For 14 crystals of space group C2/m, the Young's modulus, minimum optical phonon frequency, Poisson's ratio and Debye temperature were calculated with PET-OMat-S using UPET, and the results are gathered in the following table.

```
crystal     Young's modulus (GPa)  min. optical phonon at Γ (cm⁻¹)  Poisson's ratio  elastic Debye temperature (K)
TiNb4N5                       313                               54             0.31                            600
Mn2Fe3                        197                              137             0.31                            450
Al5Cu4Ag                      134                               86             0.28                            414
AlIn2Cu3O6                    143                               75             0.32                            433
Ta5CrC6                       409                              -84             0.28                            524
VMo3N2                        319                               96             0.31                            551
Na2CoRuO4                     109                              143             0.31                            429
Li4BrCl3                       46                               85             0.24                            344
YSc4N5                        332                              175             0.20                            784
Ru2W3Si10                     303                              101             0.24                            526
Ta2MoC3                       457                              -74             0.26                            568
Li2ScGaO4                     140                              172             0.28                            568
Fe6Co                         211                              122             0.25                            471
K2BiSbS4                       57                              -48             0.25                            260
```

For the crystals considered here, knowing the minimum optical phonon frequency says little about the Debye temperature, as no consistent relation between them can be seen. Of all the crystals listed, YSc4N5 shows the highest minimum optical phonon frequency (175 cm⁻¹), while the lowest minimum optical phonon frequency belongs to Ta5CrC6 (-84 cm⁻¹). Although the minimum optical phonon frequency of YSc4N5 (175 cm⁻¹) is almost identical to that of Li2ScGaO4 (172 cm⁻¹), the two differ markedly in Debye temperature, with 784 K against 568 K. Where the table of phonon frequencies contains a negative value, this stands for an imaginary frequency. A structure with such a mode is not stable in the form in which it was calculated.